For 10 crystals of three elements we give the net spin moment per atom and volume per atom. All values were computed with PBE using VASP.

```
crystal,net moment per atom (μB),volume per atom (Å³)
Zr2Mn12As7 (P-6),1.3,14.16
Ni7Au6Ge2 (Fd-3m),0.0,14.62
Mn2PF (R-3m),0.0,14.93
ScFeCo2 (R-3m),1.1,13.49
SrRuO3 (P4/mmm),0.0,12.49
FeNi2Pt (Pmm2),1.2,12.48
HfMn2P (I4_1/amd),0.0,13.26
Ti2Cr3Si (P6_3/mmc),0.0,13.38
Ni2Mo4C (Fd-3m),0.0,12.81
TaCo4W (F-43m),0.2,12.33
```

Across this table, the net spin moment per atom gives no clear guide to the volume per atom. At 14.93 Å³, the volume per atom of Mn2PF is the largest in the table. That of TaCo4W, 12.33 Å³, is the smallest. As is usual for PBE, the volumes are likely to be slightly larger than measured, giving densities slightly too low.